## Entropy at 298 K and elastic constant C11 computed for crystals of space group R-3m that contain oxygen

Here are 12 crystals of space group R-3m that contain oxygen with their entropy at 298 K and elastic constant C11. The values were calculated with PET-OMAD-S, using UPET.

| crystal | entropy at 298 K (J/(K·mol of atoms)) | C11 (GPa) |
|---|---|---|
| LuOF | 25 | 333.1 |
| CoPdO2 | 16 | 325.8 |
| CaMgO2 | 18 | 233.7 |
| YCuO2 | 23 | 195.4 |
| YOF | 21 | 226.5 |
| BaHgO2 | 35 | 61.0 |
| NaTlO2 | 27 | 160.0 |
| KTlO2 | 29 | 135.4 |
| LaOF | 25 | 274.3 |
| SrHgO2 | 31 | 74.8 |
| NaCoO2 | 15 | 311.6 |
| CaHgO2 | 27 | 98.5 |

LuOF has the highest elastic constant C11 in the table, at 333.1 GPa. The lowest elastic constant C11 belongs to BaHgO2, at 61.0 GPa. As a rough guide, the crystals whose elastic constant C11 is higher are mostly the ones whose entropy at 298 K is lower.

Compare LuOF with CaMgO2: the elastic constant C11 is 333.1 GPa for LuOF and 233.7 GPa for CaMgO2, so LuOF has the higher elastic constant C11. Even so, its entropy at 298 K of 25 J/(K·mol of atoms) is higher than the 18 J/(K·mol of atoms) of CaMgO2. The 3 crystals that contain mercury have a mean elastic constant C11 of 78.1 GPa, the others one of 244.0 GPa.